Below are the maximum atomic spin moment and distance to the site's neighbours of 12 point defects in crystals that contain silicon. They come from PBE calculations in VASP 6.6.1.

| crystal | crystal structure | defect | max. spin moment of an atom (μB) | mean distance to neighbours (Å) |
|---|---|---|---|---|
| Mg2SiGeO6 | R3 | In-doped, cell of 40 atoms | 0.08 | 2.135 |
| ZrHfSi2O8 | I-4 | In-doped, cell of 24 atoms | 0.09 | 2.033 |
| Si3Ge3N8 | Cc | Sb-doped, cell of 28 atoms | 0.20 | 2.058 |
| SiGeN2O | Cm | 16.7% Bi | 0.26 | 2.179 |
| Si2GeN4 | Pm | 12.5% C | 0.35 | 1.830 |
| SiO2 | C2/c | P-doped, cell of 24 atoms | 0.39 | 2.198 |
| Co2Ni2SiGe | Pm | 12.5% Au | 0.49 | 2.685 |
| VNiSi | half-Heusler | Nb-doped, cell of 24 atoms | 1.13 | 2.401 |
| Ru4Si3Ge | R3 | 25% Mn | 1.17 | 2.693 |
| NiMoSi | half-Heusler | Ge-doped, cell of 24 atoms | 1.17 | 2.470 |
| Co2NiSi6 | P-3m1 | 25% Mn | 1.43 | 2.378 |
| CaMnSi | P4/nmm | Ga-doped, cell of 24 atoms | 2.29 | 2.507 |

Ga-doped CaMnSi has the largest maximum atomic spin moment, 2.29 μB. In-doped Mg2SiGeO6 has the smallest maximum atomic spin moment, 0.08 μB. In most cases, a larger maximum atomic spin moment goes with a larger distance to the site's neighbours. Compare Co2NiSi6 with 25% Mn with Co2Ni2SiGe with 12.5% Au. The maximum atomic spin moment of Co2NiSi6 with 25% Mn is larger, at 1.43 μB against 0.49 μB. But its distance to the site's neighbours is smaller, at 2.378 Å against 2.685 Å. The 4 crystals that contain oxygen have a mean maximum atomic spin moment of 0.21 μB. The others have a mean of 1.03 μB.